## Crystals of space group P1: density and volume per atom

Listed below are 16 crystals of space group P1 with their density and volume per atom, as obtained from PET-OMAD-S calculations in UPET 0.3.1. Unlike the other columns, the mean atomic mass is determined by the composition alone and does not come from the calculations.

| crystal | density (g/cm³) | mean atomic mass (u) | volume per atom (Å³) |
|---|---|---|---|
| Sc2GeTe2Se2 | 5.4 | 82 | 25.471 |
| ZnHg5Te6 | 8.7 | 153 | 29.229 |
| Y2AlGa2InN6 | 5.5 | 45 | 13.641 |
| AlIn3AsP3 | 4.5 | 67 | 24.664 |
| Al3Ga2InAs3P3 | 4.0 | 54 | 22.347 |
| Pd4Te3Se4S | 7.7 | 96 | 20.796 |
| Zn4PC4N7 | 3.2 | 27 | 14.029 |
| AlIn5AsP5 | 4.6 | 69 | 24.917 |
| Te4Se5 | 6.1 | 101 | 27.479 |
| ZrHf3Se8 | 7.8 | 105 | 22.205 |
| MgZnCdHg3Te6 | 6.6 | 131 | 33.120 |
| GeSnBi2Te5 | 7.1 | 139 | 32.299 |
| CdSiGeSnO7 | 5.4 | 40 | 12.489 |
| HfTa2Nb2C5 | 11.7 | 79 | 11.196 |
| AlGaIn4P6 | 4.4 | 62 | 23.583 |
| Ga7Sb3As3P | 5.4 | 79 | 24.559 |

For most crystals in the table, a higher mean atomic mass is accompanied by a larger volume per atom. Against this tendency, the volume per atom of Pd4Te3Se4S (20.796 Å³) is smaller than that of AlIn3AsP3 (24.664 Å³), even though the mean atomic mass of Pd4Te3Se4S (96 u) is higher than that of AlIn3AsP3 (67 u). An additional exception is observed when ZrHf3Se8 is compared with AlIn5AsP5. The mean atomic mass of ZrHf3Se8 is higher (105 u against 69 u), whereas its volume per atom (22.205 Å³) is smaller than that of AlIn5AsP5 (24.917 Å³). Of all entries, MgZnCdHg3Te6 has the largest volume per atom, at 33.120 Å³, and HfTa2Nb2C5 the smallest, at 11.196 Å³.